## Computed density and mean nearest-neighbour distance for crystals that contain carbon

The table lists the density and mean nearest-neighbour distance of 7 crystals that contain carbon, calculated with vdW-DF-cx in SIESTA. Unlike the other columns, the mean atomic mass came from the formula rather than from the calculations.

\begin{tabular}{lrrrr}
\hline
crystal & structure & density (g/cm³) & mean atomic mass (u) & mean nearest-neighbour distance (Å) \\
\hline
Ge2Pb3C & Cm & 7.698 & 130 & 2.517 \\
Y3TlC & Pm-3m & 6.912 & 97 & 2.641 \\
Mo2C & CdI2 type & 9.123 & 68 & 2.110 \\
TaSi3SnC3 & R3m & 6.484 & 52 & 2.025 \\
Zr2CN & P4/mmm & 6.984 & 52 & 2.313 \\
CsCdHCO3 & P-6m2 & 4.697 & 44 & 1.767 \\
ZrSiC2 & R3m & 4.432 & 36 & 1.987 \\
\hline
\end{tabular}

Y3TlC had the largest mean nearest-neighbour distance, at 2.641 Å, and CsCdHCO3 the smallest, at 1.767 Å. Crystals with a higher mean atomic mass mostly had a larger mean nearest-neighbour distance as well. Ge2Pb3C and Y3TlC went against this tendency. Ge2Pb3C had the higher mean atomic mass (130 u against 97 u), yet its mean nearest-neighbour distance (2.517 Å) was smaller than that of Y3TlC (2.641 Å).